# Crystals of space group C2/m that contain nitrogen: calculated lattice parameters a

Table 1 gives calculated values of lattice parameters a for 6 crystals of space group C2/m that contain nitrogen. The calculations used HSE06 and were run in VASP. Mean atomic masses are fixed by the composition. They do not depend on the calculations.

| crystal | a (Å) | mean atomic mass (u) |
|---|---|---|
| LiN3 | 5.6026 | 12.24 |
| Mg2HgC3N6 | 5.8791 | 30.77 |
| Sc5GaN6 | 5.4637 | 31.55 |
| Ca2HgC3N6 | 6.3889 | 33.40 |
| Cd2HgC3N6 | 6.2548 | 45.46 |
| CdHg2C3N6 | 6.3190 | 52.81 |

The lattice parameter a ranges from 5.4637 Å for Sc5GaN6 to 6.3889 Å for Ca2HgC3N6. Where the lattice parameter a is larger, the mean atomic mass is usually higher as well. One exception concerns LiN3 and Sc5GaN6. Of the two, LiN3 has the larger lattice parameter a, at 5.6026 Å compared with 5.4637 Å. Its mean atomic mass of 12.24 u is nevertheless lower than the 31.55 u found for Sc5GaN6.